## Computed minimum direct gap and electron affinity for a set of films that contain strontium

For 7 films that contain strontium, the minimum direct gap and electron affinity were determined by calculation. The method was PBEsol and the code was the unnamed code.

<table>
<tr><th>crystal</th><th>crystal structure</th><th>film</th><th>minimum direct gap (eV)</th><th>electron affinity (eV)</th></tr>
<tr><td>SrCa4O5(010)</td><td>C2/m</td><td>6.8 Å</td><td>2.27</td><td>1.3</td></tr>
<tr><td>SrMg2As2(11-20)</td><td>P-3m1</td><td>8.8 Å</td><td>1.20</td><td>3.1</td></tr>
<tr><td>SrBiClO2(100)</td><td>Cmcm</td><td>8.5 Å</td><td>1.63</td><td>4.1</td></tr>
<tr><td>SrCaO4(100)</td><td>I422</td><td>7.3 Å</td><td>2.43</td><td>1.3</td></tr>
<tr><td>Sr2GaSbO6(100)</td><td>I4/m</td><td>5.5 Å</td><td>2.13</td><td>3.4</td></tr>
<tr><td>SrS3(010)</td><td>Aea2</td><td>8.1 Å</td><td>1.42</td><td>3.6</td></tr>
<tr><td>BaSrCu2O3(100)</td><td>–</td><td>13 Å, Sr at the surface</td><td>1.78</td><td>2.3</td></tr>
</table>

A larger minimum direct gap is, for the most part, accompanied by a smaller electron affinity. Comparing SrBiClO2(100) with SrMg2As2(11-20) illustrates a departure from the trend. With a minimum direct gap of 1.63 eV against 1.20 eV, SrBiClO2(100) might be expected to follow the pattern, yet its electron affinity of 4.1 eV is larger than the 3.1 eV found for SrMg2As2(11-20).